### Density and lattice parameter a in crystals of the CsCl type that contain hydrogen from calculations

I calculated the density and lattice parameter a of 8 crystals of the CsCl type that contain hydrogen with PBE. The program used was VASP 6.6.1. The results are collected in the table. Unlike the other values, the mean atomic mass is not a result of the calculations. It is taken from the formula.

```
crystal  mean atomic mass (u)  density (g/cm³)  a (Å)
InH                      57.9             5.95   3.19
LaH                      70.0             6.70   3.26
HfH                      89.7            12.03   2.92
SnH                      59.9             6.47   3.13
ZnH                      33.2             5.53   2.71
HgH                     100.8            11.51   3.08
GaH                      35.4             4.65   2.93
TaH                      91.0            14.09   2.78
```

LaH has a lattice parameter a of 3.26 Å. This is the largest lattice parameter a in the table. ZnH has the smallest lattice parameter a, at 2.71 Å. There is no obvious pattern linking the mean atomic mass to the lattice parameter a in these data.